For 11 crystals of space group P-3m1 we compute the volume per atom and density with PET-OMat-S+D3(BJ) in UPET. The table gives the values.

```
crystal       volume per atom (Å³)  density (g/cm³)
Lu2O3                         12.4             10.7
WTeSe                         22.2              9.8
Bi2SO2                        18.3              8.7
Pt2SnS6                       19.0              6.8
LuYAl2O6                      11.5              6.0
Y2SeO2                        17.1              5.6
Mg2In2Te2Se3                  27.7              5.1
K2PtC2                        23.5              4.2
Mg3Se2S                       19.0              3.8
K2Al2Sb2O7                    17.3              3.6
Mg2SiO4                       10.5              3.2
```

The largest value of the volume per atom belongs to Mg2In2Te2Se3 (27.7 Å³) and the smallest to Mg2SiO4 (10.5 Å³). The volume per atom does not follow the density in any clear way across these crystals.

A crystal's density is its mean atomic mass divided by its volume per atom. For masses in u and volumes in Å³, the factor 1.6605 yields g/cm³. The mean volume per atom is 14.5 Å³ among the 6 crystals that contain oxygen and 22.3 Å³ among the others.